This brief records the volume per atom and density calculated for 17 crystals that contain scandium. All values came from PET-MAD-S 1.6 calculations run in UPET.

<table>
<tr><th>crystal</th><th>structure</th><th>volume per atom (Å³)</th><th>density (g/cm³)</th></tr>
<tr><td>Lu2ScGaO6</td><td>P-6m2</td><td>12.45</td><td>7.477</td></tr>
<tr><td>ScTl4AgH8</td><td>Cmmm</td><td>16.84</td><td>6.892</td></tr>
<tr><td>LuScTa2Se8</td><td>Cm</td><td>27.15</td><td>6.184</td></tr>
<tr><td>Sc4CdPb</td><td>P-6m2</td><td>23.10</td><td>5.983</td></tr>
<tr><td>ScZr2HfCu4Si8</td><td>I4mm</td><td>15.38</td><td>5.969</td></tr>
<tr><td>ScInAu2S4</td><td>P222_1</td><td>24.11</td><td>5.871</td></tr>
<tr><td>LaScO3</td><td>R3c</td><td>13.37</td><td>5.759</td></tr>
<tr><td>LaSc2SbO6</td><td>R32</td><td>13.06</td><td>5.677</td></tr>
<tr><td>ScZr3</td><td>Cu3Au type</td><td>23.72</td><td>5.577</td></tr>
<tr><td>Sc2GeSnTe5</td><td>Cm</td><td>30.72</td><td>5.520</td></tr>
<tr><td>ScGaO3</td><td>Pnma</td><td>10.05</td><td>5.375</td></tr>
<tr><td>ScInGe</td><td>half-Heusler</td><td>24.26</td><td>5.302</td></tr>
<tr><td>ScTi3C4</td><td>Cmmm</td><td>10.77</td><td>4.561</td></tr>
<tr><td>ScGaB2N4</td><td>Amm2</td><td>9.04</td><td>4.414</td></tr>
<tr><td>Sc3SnB</td><td>Pm-3m</td><td>20.04</td><td>4.381</td></tr>
<tr><td>Sc2O3</td><td>C2/m</td><td>11.09</td><td>4.131</td></tr>
<tr><td>ScAl2</td><td>cubic Laves</td><td>17.81</td><td>3.074</td></tr>
</table>

- Of all entries, Sc2GeSnTe5 gave the largest volume per atom (30.72 Å³) and ScGaB2N4 the smallest (9.04 Å³).
- No clear relation between the volume per atom and the density appeared in this table.
- Densities followed from the mean atomic mass (u) over the volume per atom (Å³). A factor of 1.6605 converted the result to g/cm³.
- The mean volume per atom was 10.51 Å³ for the 3 crystals that contain gallium and 19.39 Å³ for all other entries.